Comparing volume per atom and density across crystals of space group Cmmm

The volume per atom and density shown below were not measured but calculated, with CHGNet 0.3.0 in the chgnet package, for 18 crystals of space group Cmmm. The mean atomic mass in the table is not a result of the calculations. It follows directly from the chemical formula.

```
crystal	volume per atom (Å³)	mean atomic mass (u)	density (g/cm³)
TaW	17.06	182	17.8
AgW3	16.52	165	16.6
AgIr	16.25	150	15.3
AlW	15.71	105	11.1
ZrHf3O8	11.01	63	9.5
VIrO4	10.67	51	8.0
TaVSe4	22.91	91	6.6
AlAg	17.13	67	6.5
TiFeH2	7.40	26	5.9
Ti2Sn3O10	11.84	41	5.7
SiGe3O8	9.29	31	5.6
NbFeO4	11.53	35	5.1
NbVO4	11.57	35	5.0
CoNi3Si8	13.11	38	4.9
Al8CoCuRh2	16.05	45	4.7
TiNbV2O8	11.00	31	4.7
CoNiF4	11.85	32	4.5
Ti3SiO8	9.97	25	4.2
```

If we sort the table by volume per atom, TaVSe4 comes out on top with 22.91 Å³, and TiFeH2 sits at the bottom with 7.40 Å³. As a rule of thumb for this table, a higher mean atomic mass mostly comes with a larger volume per atom, even if not every pair of crystals follows it.

Not every pair follows the trend, however. VIrO4 has a higher mean atomic mass than CoNiF4, with 51 u compared with 32 u, but its volume per atom of 10.67 Å³ is smaller than the 11.85 Å³ of CoNiF4. Averaged over the 8 crystals that contain oxygen, the volume per atom is 10.86 Å³. For all the other crystals, the average is 15.40 Å³.